### Calculated density and mean nearest-neighbour distance for crystals that contain tungsten

This log entry collects the density and mean nearest-neighbour distance of 11 crystals that contain tungsten, calculated at the SevenNet-l3i5 level in SevenNet 0.13.0.

```
crystal          density (g/cm³)  mean nearest-neighbour distance (Å)
WPO5 (Pnma)                 4.72                               1.6405
ZrWO5 (I4mm)                4.13                               1.9015
WSnO5 (Amm2)                6.22                               1.9244
WSnO5 (Pm)                  6.34                               1.9260
NbWO5 (Amm2)                5.89                               1.9432
Ca3WO6 (P2_1/c)             4.97                               2.0683
WMoN (I4_1md)              13.33                               2.0849
HfWN2 (P-6)                13.83                               2.0880
TiW4CN4 (P3m1)             13.72                               2.1726
CoW (CsCl type)            14.82                               2.6043
W4Si7Ge (Imm2)              9.98                               2.6202
```

The largest mean nearest-neighbour distance in the table belongs to W4Si7Ge (2.6202 Å), the smallest mean nearest-neighbour distance to WPO5 (1.6405 Å). As a rule, though with exceptions, the mean nearest-neighbour distance is larger in crystals whose density is higher. Compared with W4Si7Ge, HfWN2 has a higher density, 13.83 g/cm³ against 9.98 g/cm³, and nevertheless a smaller mean nearest-neighbour distance, 2.0880 Å against 2.6202 Å. One more exception: WSnO5 (Amm2) has a higher density than Ca3WO6 (6.22 g/cm³ against 4.97 g/cm³), and yet its mean nearest-neighbour distance of 1.9244 Å is smaller than Ca3WO6's 2.0683 Å.